# Computed change in volume per atom and substitution energy in point defects in crystals that contain hafnium

Calculations with PET-OMAD-S in UPET 0.3.1 give the change in volume per atom and substitution energy of the 12 point defects in crystals that contain hafnium listed here.

| crystal | crystal structure | defect | change in volume (%) | substitution energy (eV) |
|---|---|---|---|---|
| Zr4HfN4 | I4/m | Bi-doped, cell of 36 atoms | 1.647 | 4.8 |
| ZrHf2TiO8 | I-42m | Sc-doped, cell of 48 atoms | −0.164 | 1.8 |
| HfTi4N5 | R-3m | Ta-doped, cell of 40 atoms | −0.492 | 1.3 |
| Hf2TiC3 | Cmmm | Mo-doped, cell of 24 atoms | −0.383 | 1.3 |
| HfSiC2 | R3m | Al-doped, cell of 28 atoms | 0.943 | 0.6 |
| Hf4CoIr3Sb4 | P-43m | Sn-doped, cell of 24 atoms | 0.100 | 0.3 |
| HfTa4C5 | R-3m | Zr-doped, cell of 40 atoms | 0.170 | 0.1 |
| Hf2CO | R-3m | Ti-doped, cell of 28 atoms | −1.118 | 0.0 |
| HfTiSi4 | F222 | Zr-doped, cell of 36 atoms | 0.230 | −0.1 |
| HfTi3Si4 | Pm | Zr-doped, cell of 32 atoms | 0.247 | −0.2 |
| Hf2Ta2NbC5 | R3m | Zr-doped, cell of 30 atoms | 0.946 | −0.6 |
| HfTaNb2C4 | P4/mmm | Zr-doped, cell of 32 atoms | 0.909 | −0.7 |

No consistent pattern links the substitution energy to the change in volume per atom in these data. Among these crystals, the change in volume per atom is largest for Bi-doped Zr4HfN4 and smallest for Ti-doped Hf2CO, at 1.647 % and −1.118 % respectively. The energies assume neutral defects and take the pure elements as the source and sink of the exchanged atoms.